Calculated values (rSCAN, VASP) of the net spin moments per atom are listed for 11 crystals of three elements. Structural relaxation was done separately, with LDA. The mean atomic mass follows directly from the formula and was not calculated.

```json
[
  {"crystal": "TiTaO4", "structure": "P-4m2", "net moment per atom (μB)": 0.161, "mean atomic mass (u)": 49},
  {"crystal": "CsCeO2", "structure": "P4/mmm", "net moment per atom (μB)": 0.226, "mean atomic mass (u)": 76},
  {"crystal": "FeHO2", "structure": "Pmn2_1", "net moment per atom (μB)": 0.250, "mean atomic mass (u)": 22},
  {"crystal": "CdNiO2", "structure": "P3m1", "net moment per atom (μB)": 0.509, "mean atomic mass (u)": 51},
  {"crystal": "LaNdO3", "structure": "P3m1", "net moment per atom (μB)": 0.600, "mean atomic mass (u)": 66},
  {"crystal": "CoNi2Cu", "structure": "Cmmm", "net moment per atom (μB)": 0.739, "mean atomic mass (u)": 60},
  {"crystal": "MnGa2Co", "structure": "Heusler", "net moment per atom (μB)": 1.039, "mean atomic mass (u)": 63},
  {"crystal": "MnCrGa2", "structure": "Heusler", "net moment per atom (μB)": 1.157, "mean atomic mass (u)": 62},
  {"crystal": "MnCoSi", "structure": "Pnma", "net moment per atom (μB)": 1.226, "mean atomic mass (u)": 47},
  {"crystal": "MnCdO2", "structure": "P3m1", "net moment per atom (μB)": 1.227, "mean atomic mass (u)": 50},
  {"crystal": "Fe2Co2Pt", "structure": "I4mm", "net moment per atom (μB)": 1.929, "mean atomic mass (u)": 85}
]
```

There is no clear relation between the net spin moment per atom and the mean atomic mass of these crystals. For the 6 crystals that contain oxygen, the net spin moment per atom averages 0.495 μB. For the remaining crystals it averages 1.218 μB. Range of the net spin moment per atom: from 0.161 μB for TiTaO4 to 1.929 μB for Fe2Co2Pt.